Calculated Fermi velocity and formation energy for crystals that contain carbon

The table lists 7 crystals that contain carbon with their Fermi velocity and formation energy. All values were calculated with HSE06 in the unnamed code.

```
crystal,structure,mean Fermi velocity (×10⁵ m/s),formation energy (eV/atom)
Nb2GaC,R3m,5.727,-0.68
Ti2GaC,R-3m,5.852,-0.87
Sn2C,antifluorite,9.548,1.58
GaMo2C,R3m,6.141,-0.15
Ti2AlC,R-3m,5.972,-0.80
Hg2C,antifluorite,6.016,1.66
Nb2GaC,R-3m,6.042,-0.59
```

A trend is visible. Crystals with a higher formation energy mostly show a higher Fermi velocity. Not every pair follows this. Hg2C has a formation energy of 1.66 eV/atom, and GaMo2C one of −0.15 eV/atom. The Fermi velocity of Hg2C is lower, however, at 6.016 ×10⁵ m/s compared with 6.141 ×10⁵ m/s.

Among these crystals, the formation energy of Hg2C is highest, namely 1.66 eV/atom. That of Ti2GaC is lowest, namely −0.87 eV/atom. We may divide the table into two groups. The 4 crystals that contain gallium have a mean formation energy of −0.57 eV/atom. The others have one of 0.81 eV/atom.